Crystals that contain molybdenum: bulk modulus and mean nearest-neighbour distance

We calculated bulk modulus and mean nearest-neighbour distance for 11 crystals that contain molybdenum. The method was r2SCAN+D3(BJ). The program was the unnamed code. The results are listed below. The mean atomic mass is not a result of the calculations. It follows from the formula.

| crystal | mean atomic mass (u) | bulk modulus (GPa) | mean nearest-neighbour distance (Å) |
|---|---|---|---|
| HfMoS4 (P-6m2) | 67.1 | 50.53 | 2.477 |
| WMoSe3S (Pmn2_1) | 91.5 | 54.12 | 2.466 |
| WMoSe3S (P3m1) | 91.5 | 54.66 | 2.487 |
| NbMoS4 (C2/m) | 52.8 | 56.43 | 2.418 |
| Mo4TeS7 (P3m1) | 61.3 | 57.29 | 2.431 |
| WMoSe2S2 (P3m1) | 83.6 | 57.30 | 2.446 |
| NbMoS4 (P-6m2) | 52.8 | 57.73 | 2.436 |
| TaMoS4 (P-6m2) | 67.5 | 58.49 | 2.433 |
| WMoSeS3 (P3m1) | 75.8 | 58.95 | 2.424 |
| NbMo3S8 (Imm2) | 53.1 | 59.53 | 2.410 |
| WMoS4 (P-6m2) | 68.0 | 61.12 | 2.402 |

- The bulk modulus ranges from 50.53 GPa for HfMoS4 to 61.12 GPa for WMoS4.
- Where the bulk modulus is higher, the mean nearest-neighbour distance is usually smaller.
- NbMoS4 (P-6m2) and NbMoS4 (C2/m) are one exception to this. The bulk modulus of NbMoS4 (P-6m2) is higher (57.73 GPa against 56.43 GPa). Its mean nearest-neighbour distance is larger (2.436 Å against 2.418 Å).